This table holds the calculated distance to the site's neighbours and change in volume per atom of 15 ruthenium-doped crystals. The calculations were done in Quantum ESPRESSO at the PBEsol level.

\begin{tabular}{lrrrr}
\hline
crystal & crystal structure & defect & mean distance to neighbours (Å) & change in volume (\%) \\
\hline
Pd & fcc & Ru-doped, cell of 27 atoms & 2.716 & -0.3 \\
Al4CoNi3 & R-3m & Ru-doped, cell of 32 atoms & 2.515 & 1.2 \\
AlGa2In2P5 & R3m & Ru-doped, cell of 30 atoms & 2.263 & -0.7 \\
Zr2AuIrSn2 & R3m & Ru-doped, cell of 24 atoms & 2.702 & 0.0 \\
MnAl6 & Cmcm & Ru-doped, cell of 28 atoms & 2.582 & 0.9 \\
NbMnO4 & Cmmm & Ru-doped, cell of 36 atoms & 2.029 & -5.2 \\
PbTe & rock salt & Ru-doped, cell of 32 atoms & 2.716 & -2.1 \\
CoNiSi4 & R-3m & Ru-doped, cell of 24 atoms & 2.382 & 2.5 \\
FeCo2Si & Heusler & Ru-doped, cell of 32 atoms & 2.490 & 1.0 \\
WN & WC type & Ru-doped, cell of 36 atoms & 2.336 & 0.4 \\
FeCo & CsCl type & Ru-doped, cell of 32 atoms & 2.480 & 1.1 \\
Pt & hcp & Ru-doped, cell of 36 atoms & 2.744 & -0.3 \\
MnBe2Co & Heusler & Ru-doped, cell of 32 atoms & 2.332 & 2.0 \\
Os & hcp & Ru-doped, cell of 36 atoms & 2.696 & -0.1 \\
Cu2O & Pn-3m & Ru-doped, cell of 24 atoms & 1.964 & 0.5 \\
\hline
\end{tabular}

The largest distance to the site's neighbours in the table belongs to Ru-doped Pt, with 2.744 Å, and the smallest to Ru-doped Cu2O, with 1.964 Å. If you sort the crystals by distance to the site's neighbours, the change in volume per atom does not rise or fall in any clear pattern.